# Crystals of space group P4/nmm compared by formation energy, elastic constant C13 and volume per atom

The table lists the formation energy, elastic constant C13 and volume per atom of 13 crystals of space group P4/nmm, calculated with PET-OMat-S in UPET 0.3.1.

| crystal | formation energy (eV/atom) | C13 (GPa) | volume per atom (Å³) |
|---|---|---|---|
| NiPd | 0.0071 | 159.7 | 13.1 |
| Cr4GaIn | 0.1287 | 79.3 | 13.7 |
| Nb2Cu3 | 0.0658 | 132.5 | 14.5 |
| LiBeAs | −0.4932 | 24.6 | 14.5 |
| TiTaCu | −0.0669 | 108.8 | 15.7 |
| LiZrSiP | −0.8656 | 48.7 | 15.8 |
| LiBeSb | −0.2187 | 19.4 | 18.0 |
| LiBeBi | −0.0223 | 19.1 | 19.0 |
| ZrCuPb2 | −0.0253 | 59.0 | 22.1 |
| LaZn2SnAs | −0.4759 | 46.4 | 22.7 |
| YTiSn | −0.5482 | 45.0 | 24.2 |
| CsLiBr2 | −1.7949 | 4.4 | 34.7 |
| KNaTe | −1.0137 | 11.8 | 35.9 |

There is a general tendency for the elastic constant C13 to be lower where the volume per atom is larger. ZrCuPb2 and LiBeAs run against this tendency. Although the volume per atom of ZrCuPb2 is larger, 22.1 Å³ as against 14.5 Å³, its elastic constant C13 (59.0 GPa) is higher than that of LiBeAs (24.6 GPa). NiPd has the highest elastic constant C13 in the table (159.7 GPa). The lowest elastic constant C13 is found for CsLiBr2 (4.4 GPa). Averaged over the 5 crystals that contain lithium, the elastic constant C13 is 23.2 GPa, compared with 80.3 GPa for the rest.